Calculated values of mean nearest-neighbour distance and band gap are tabulated for 15 crystals that contain gallium. The method is mBEEF and the program VASP. The mean atomic mass needs no calculation beyond the formula itself.

```
crystal	mean atomic mass (u)	mean nearest-neighbour distance (Å)	band gap (eV)
GaAlP2 (P-4m2)	40	2.37	2.16
GaAlP2 (R3m)	40	2.36	2.08
LiGaSnS4 (I-4)	46	2.32	2.82
LiGaSeS (I2_12_12_1)	47	2.36	3.30
GaAl3As4 (P-43m)	56	2.45	1.59
LiGaSe2 (I-42d)	59	2.45	2.82
GaAlAs2 (P-4m2)	62	2.45	1.53
GaAg2BSe2S2 (C2)	65	2.18	1.75
Ga2TeS2 (I4_1md)	66	2.35	2.62
YGa5Co (P4/mmm)	71	2.59	0.00
Ga2GeSe (I-42d)	73	2.46	0.69
Al2GaSb3 (I-4m2)	81	2.67	1.07
LuGa5Co (P4/mmm)	83	2.57	0.00
Ga2TeSe2 (I4_1md)	85	2.46	2.27
AlGaBi2 (R3m)	129	2.75	0.00
```

There is a general tendency for the mean nearest-neighbour distance to decrease as the band gap increases. Compare LiGaSe2 with GaAg2BSe2S2: the band gap is 2.82 eV and 1.75 eV respectively, so LiGaSe2 has the larger band gap, yet its mean nearest-neighbour distance is larger (2.45 Å against 2.18 Å). At 2.75 Å, the mean nearest-neighbour distance of AlGaBi2 is the largest in the table. That of GaAg2BSe2S2, 2.18 Å, is the smallest.